# Table of surface energy and mean nearest-neighbour distance for films that contain sulfur

For 16 films that contain sulfur we calculated surface energy and mean nearest-neighbour distance with MACE-MPA-0, using MACE, and collected the results in the table.

| crystal | crystal structure | film | surface energy (J/m²) | mean nearest-neighbour distance (Å) |
|---|---|---|---|---|
| Pb3Te2S(100) | I4/mmm | 6.7 Å | 0.34 | 3.024 |
| RbYS2(11-20) | R-3m | 8.2 Å | 0.56 | 2.810 |
| Sn3TeSeS(11-20) | P3m1 | 6.4 Å | 0.33 | 2.727 |
| Cd2SnPb2S5(11-20) | R3m | 4.0 Å | 0.11 | 2.609 |
| Hf2S(10-10) | P6_3/mmc | 5.8 Å | 1.76 | 2.553 |
| Cd5Se2S3(11-20) | R3m | 8.5 Å | 0.27 | 2.551 |
| CdS(11-20) | wurtzite | 6.2 Å | 0.34 | 2.524 |
| MgZn3Se2S2(11-20) | P3m1 | 10.0 Å | 0.31 | 2.387 |
| Zn2SeS(11-20) | R3m | 5.8 Å | 0.38 | 2.342 |
| ScCuS2(11-20) | P3m1 | 7.4 Å | 0.58 | 2.325 |
| FeTeS(010) | P2_1/c | 5.9 Å | 0.25 | 2.282 |
| Ag3PS4(100) | Pmn2_1 | 11.3 Å | 0.24 | 2.234 |
| Mg2SO(110) | P4/mmm | 9.7 Å | -0.16 | 2.230 |
| FeSeS(100) | Pmn2_1 | 6.9 Å | 0.98 | 2.192 |
| Be4CdSe2S3(11-20) | R3m | 7.2 Å | 0.28 | 2.135 |
| Al2CS(11-20) | R3m | 6.8 Å | 0.98 | 1.960 |

Sorting the crystals by mean nearest-neighbour distance leaves the surface energies without a clear trend.